### Calculated volume per atom and density of crystals that contain zirconium

For 10 crystals that contain zirconium, we calculated volume per atom and density with PBE, using VASP. The results are given in the following table. Unlike the other columns, the mean atomic mass is taken from the formula and not from the calculations.

```
crystal  structure  mean atomic mass (u)  volume per atom (Å³)  density (g/cm³)
ZrRe          R-3m                138.72                  18.4            12.54
ZrTa3Be       P4mm                128.62                  18.6            11.49
ZrO          P-62m                 53.61                  13.0             6.83
ZrC           I4mm                 51.62                  13.2             6.47
ZrC       P6_3/mmc                 51.62                  13.5             6.35
ZrH         P4/nmm                 46.12                  13.2             5.81
ZrTi5C6       Pmmm                 33.55                  10.7             5.21
ZrNb2N4      I-42m                 47.58                  15.9             4.96
La2Zr2O     P4/mmm                 95.25                  33.6             4.71
NaZr     CsCl type                 57.11                  24.4             3.89
```

Of all entries, ZrTi5C6 shows the smallest volume per atom, 10.7 Å³, and La2Zr2O the largest, 33.6 Å³. There is a general tendency for the mean atomic mass to be higher in crystals whose volume per atom is larger.

Not every pair follows the rule. For ZrNb2N4 the volume per atom is 15.9 Å³ and for ZrO it is 13.0 Å³, yet the mean atomic mass of ZrNb2N4 (47.58 u) is lower than that of ZrO (53.61 u). The same kind of deviation is seen between La2Zr2O and ZrRe. The volume per atom of La2Zr2O is larger than that of ZrRe (33.6 Å³ and 18.4 Å³), and yet the mean atomic mass of La2Zr2O is lower, at 95.25 u against 138.72 u. Averaged over the 3 crystals that contain carbon, the volume per atom is 12.5 Å³. For the remaining crystals the average is 19.6 Å³. PBE usually gives volumes slightly larger than measured ones, and therefore densities that are slightly too low.